8 films with (100) faces are listed below with their density of states near the Fermi level and work function. All values were calculated with r2SCAN in VASP 6.6.1. Before these calculations, each structure was relaxed with LDA.

| crystal | crystal structure | film | DOS within 0.2 eV of the Fermi level (states/eV per atom) | work function (eV) |
|---|---|---|---|---|
| NaAlSi(100) | P4/nmm | 6.1 Å | 0.260 | 3.8 |
| Ta5VC6(100) | C2/m | 13.2 Å | 0.289 | 3.5 |
| TiTaAl4(100) | P2/m | 18.1 Å | 0.391 | 4.2 |
| LaPd2Sb2(100) | P4/nmm | 4.6 Å | 0.482 | 4.3 |
| VO2(100) | P4_2/mnm | 11.3 Å | 0.616 | 5.7 |
| Nb2W3Mo2(100) | C2/m | 9.9 Å | 0.700 | 3.8 |
| Pd4S(100) | P-42_1c | 10.1 Å | 0.776 | 4.8 |
| Co4Ru3(100) | C2/m | 12.4 Å | 1.546 | 4.8 |

A higher density of states near the Fermi level mostly goes with a larger work function in this table. One case against the trend: for Nb2W3Mo2(100) the density of states near the Fermi level is 0.700 states/eV per atom and the work function is 3.8 eV, for LaPd2Sb2(100) the density of states near the Fermi level is 0.482 states/eV per atom and the work function is 4.3 eV. The higher density of states near the Fermi level here comes with the smaller work function. NaAlSi(100) sits at the bottom in density of states near the Fermi level with 0.260 states/eV per atom. Co4Ru3(100) sits at the top with 1.546 states/eV per atom.